Crystals that contain silver: elastic constant C44 and c-axis thermal expansion coefficient at 300 K

Below are 7 crystals that contain silver. Their elastic constant C44 and c-axis thermal expansion coefficient at 300 K were calculated with PBEsol. The program was Quantum ESPRESSO 7.5.

```
crystal  structure  C44 (GPa)  c-axis thermal expansion coefficient at 300 K (×10⁻⁶/K)
InAgO2        R-3m         11                                                      3.5
YAg2        I4/mmm         37                                                     11.4
AlAg       WC type         34                                                     12.0
AlAg     NiAs type         34                                                     14.2
ScAg2       I4/mmm         56                                                     15.0
BaAgAs       P-6m2         24                                                     21.3
SrAgO2      P4/mmm         27                                                     32.8
```

No crystal in the table has a c-axis thermal expansion coefficient at 300 K above that of SrAgO2, which is 32.8 ×10⁻⁶/K. No crystal has one below that of InAgO2, which is 3.5 ×10⁻⁶/K. The c-axis thermal expansion coefficient at 300 K does not tell us much about the elastic constant C44 here.